## A table of work function, maximum atomic spin moment and density of states near the Fermi level for films with (110) faces

This table brings together 9 films with (110) faces and their work function, maximum atomic spin moment and density of states near the Fermi level. The numbers come from WC calculations run in SIESTA 5.4.2.

\begin{tabular}{lrrrrr}
\hline
crystal & crystal structure & film & work function (eV) & max. spin moment of an atom (μB) & DOS within 0.2 eV of the Fermi level (states/eV per atom) \\
\hline
NiCu(110) & P4/mmm & 3.5 Å & 4.9 & 0.5 & 1.772 \\
FePt2Ru(110) & – & 8 Å, Ru at the surface & 5.1 & 2.9 & 1.468 \\
FePdRh2(110) & – & 8 Å, Fe at the surface & 4.5 & 3.3 & 1.332 \\
Fe2Ni3Ru(110) & – & 10 Å, Ru at the surface & 4.8 & 2.6 & 1.133 \\
FeCoPt2(110) & – & 8 Å, Co at the surface & 4.9 & 3.0 & 1.097 \\
FeNi(110) & P4/mmm & 7.0 Å & 4.3 & 2.9 & 1.038 \\
FeCo(110) & Cmme & 9.1 Å & 4.1 & 2.9 & 0.967 \\
MnFePt2(110) & – & 8 Å, Mn at the surface & 4.6 & 4.1 & 0.824 \\
MnFe2Ni3(110) & – & 10 Å, Mn at the surface & 4.1 & 3.8 & 0.753 \\
\hline
\end{tabular}

The maximum atomic spin moment ranges from 0.5 μB for NiCu(110) up to 4.1 μB for MnFePt2(110). On the whole, crystals with a larger maximum atomic spin moment have a lower density of states near the Fermi level, though not every pair follows this. Not all crystals follow this pattern. The maximum atomic spin moment is larger for FePdRh2(110) (3.3 μB) than for FeNi(110) (2.9 μB), whereas the density of states near the Fermi level of FePdRh2(110) (1.332 states/eV per atom) is higher than that of FeNi(110) (1.038 states/eV per atom).